### Antimony-doped crystals that contain oxygen: gap between filled and empty levels and maximum atomic spin moment

For 11 antimony-doped crystals that contain oxygen, the gap between filled and empty levels and maximum atomic spin moment were calculated with PBEsol in Quantum ESPRESSO 7.5. The results are listed in the table below.

```
crystal     crystal structure                      defect  gap between filled and empty levels (eV)  max. spin moment of an atom (μB)
MgZnSi2O6                  R3  Sb-doped, cell of 40 atoms                                      0.00                             0.079
MgZnSiO4                 Imma  Sb-doped, cell of 28 atoms                                      0.30                             0.101
Si3GeO8                   P-4  Sb-doped, cell of 24 atoms                                      0.29                             0.124
HfGeO4                 I4_1/a  Sb-doped, cell of 24 atoms                                      0.00                             0.129
Hf2SiSnO8               I-4m2  Sb-doped, cell of 48 atoms                                      0.29                             0.133
ZrHfTi2O8                  Pm  Sb-doped, cell of 24 atoms                                      0.46                             0.139
In2Si2O7                 C2/m  Sb-doped, cell of 33 atoms                                      0.00                             0.159
CaLi2GeSO3                 Cm  Sb-doped, cell of 32 atoms                                      0.19                             0.176
Li4GeO4                  Cmcm  Sb-doped, cell of 36 atoms                                      0.22                             0.205
HfSi2SnO8               I-4m2  Sb-doped, cell of 36 atoms                                      0.13                             0.208
Ca2Mn3O8                 C2/m  Sb-doped, cell of 26 atoms                                      0.00                             2.362
```

Here the gap between filled and empty levels and the maximum atomic spin moment do not vary together in any recognizable way.